The volume per atom, band gap and density of crystals of space group Fd-3m that contain nitrogen

Using r2SCAN in VASP, we calculated the volume per atom, band gap and density of 9 crystals of space group Fd-3m that contain nitrogen, and the results are collected in the table below. The figure for mean atomic mass is no product of the calculations: the formula fixes it.

```
crystal  volume per atom (Å³)  mean atomic mass (u)  band gap (eV)  density (g/cm³)
Si3N4                     8.3                  20.0            4.0            4.032
Ge3N4                    10.0                  39.1            2.6            6.478
Nb2CN                    11.1                  53.0            0.0            7.950
ZrNbN2                   11.4                  53.0            0.0            7.751
Hf3N4                    13.1                  84.5            1.3           10.720
Sn3N4                    13.2                  58.9            0.9            7.396
Zr3N4                    13.6                  47.1            1.0            5.732
La2AsN                   23.6                  91.7            0.0            6.448
WN2                      25.8                  70.6            0.9            4.551
```

A higher mean atomic mass tends to go with a larger volume per atom in this table. The comparison of Hf3N4 with Zr3N4 goes against the trend. With 84.5 u to 47.1 u, Hf3N4 has the higher mean atomic mass, but with 13.1 Å³ to 13.6 Å³, its volume per atom is the smaller of the two. The volume per atom spans the range from 8.3 Å³ for Si3N4 to 25.8 Å³ for WN2. Moving one element down its group, the volume per atom rises at every step: Si3N4 8.3 Å³, Ge3N4 10.0 Å³, Sn3N4 13.2 Å³.